For 18 crystals that contain scandium, the table gives the maximum zone-centre phonon frequency without LO shift and mean nearest-neighbour distance as calculated with PET-MAD-S 1.6 in UPET.

| crystal | structure | max. phonon at Γ, no LO shift (cm⁻¹) | mean nearest-neighbour distance (Å) |
|---|---|---|---|
| KSc2AgSe4 | P2/m | 298 | 2.790 |
| ScGaN2 | P4/mmm | 575 | 2.185 |
| YScGaN3 | C2/m | 743 | 2.099 |
| ScCu2N2Cl | P-6m2 | 410 | 2.087 |
| ScGaP2 | R-3m | 334 | 2.591 |
| Y2ScBN4 | P2/m | 692 | 2.104 |
| ScSnSbS4 | I-4m2 | 261 | 2.638 |
| Sc2GaN3 | I4/mmm | 659 | 2.140 |
| ScIn2BN4 | P3m1 | 1177 | 1.924 |
| ScBi | rock salt | 180 | 3.010 |
| LuScF6 | P2/m | 521 | 2.134 |
| Sc3AlN4 | Cmmm | 710 | 2.163 |
| YSc4Al2InN8 | Cm | 675 | 2.011 |
| BaScGeH | P-6m2 | 829 | 2.554 |
| MgScTe2I | I-4m2 | 276 | 2.848 |
| LiScBr2N2 | P2_1/c | 1884 | 2.018 |
| YSc2GaN4 | R3m | 672 | 2.241 |
| Y2ScGaN4 | P2/m | 624 | 2.264 |

Crystals with a higher maximum zone-centre phonon frequency without LO shift mostly have a smaller mean nearest-neighbour distance. An exception: BaScGeH, with a higher maximum zone-centre phonon frequency without LO shift than ScCu2N2Cl (829 cm⁻¹ against 410 cm⁻¹), has a mean nearest-neighbour distance of 2.554 Å, which is larger than the 2.087 Å of ScCu2N2Cl. In the table, LiScBr2N2 has the highest maximum zone-centre phonon frequency without LO shift, at 1884 cm⁻¹, and ScBi has the lowest maximum zone-centre phonon frequency without LO shift, at 180 cm⁻¹. Mean maximum zone-centre phonon frequency without LO shift: 802 cm⁻¹ for the 11 crystals that contain nitrogen, 386 cm⁻¹ for the rest.